Recorded below are the effective electron mass, band gap and effective hole mass of 15 crystals that contain scandium. Every value was calculated with LDA using CP2K 2026.2. The structures used here come from an earlier relaxation carried out with PBEsol.

| crystal | electron mass (mₑ) | band gap (eV) | hole mass (mₑ) |
|---|---|---|---|
| ScAlBi2O6 (R3m) | 0.4 | 2.340 | 1.54 |
| YScAl2O6 (P-3m1) | 0.4 | 3.887 | 1.13 |
| ScAlCu2O4 (P-3m1) | 0.6 | 1.833 | 1.09 |
| ScCu3S3 (R-3) | 0.8 | 0.895 | 0.37 |
| Sc2SeSO (P6_3mc) | 0.4 | 0.311 | 0.42 |
| ScAl2B2N5 (R3m) | 2.0 | 2.309 | 0.80 |
| YSc3B2N6 (Cm) | 1.3 | 1.990 | 1.48 |
| Sc2InN3 (C2/m) | 0.4 | 0.900 | 0.43 |
| LaScAl4Bi2O12 (P-42m) | 0.4 | 2.327 | 2.49 |
| ScAlGa2O6 (P1) | 0.3 | 2.952 | 3.78 |
| ScGa4BN6 (P3m1) | 0.3 | 2.265 | 0.71 |
| ScAl2BiO6 (I-42m) | 0.3 | 2.340 | 0.97 |
| CuScO2 (P6_3/mmc) | 1.0 | 2.312 | 2.01 |
| ScInB2O6 (R-3) | 0.7 | 3.995 | 1.50 |
| Sc3AlIn2N6 (P31m) | 0.2 | 1.657 | 1.42 |

On the whole, the effective hole mass is larger where the band gap is larger. The tendency fails for YScAl2O6 relative to CuScO2: the band gap is larger for YScAl2O6 (3.887 eV, as against 2.312 eV), whereas the effective hole mass is smaller (1.13 mₑ, as against 2.01 mₑ). The effective hole mass ranges from 0.37 mₑ for ScCu3S3 to 3.78 mₑ for ScAlGa2O6. For ScAl2B2N5 and LaScAl4Bi2O12 the band gap is nearly equal (2.309 eV, 2.327 eV), while the effective hole mass differs markedly (0.80 mₑ, 2.49 mₑ). For the 9 crystals that contain oxygen, the mean effective hole mass comes to 1.66 mₑ. The remaining crystals average 0.87 mₑ.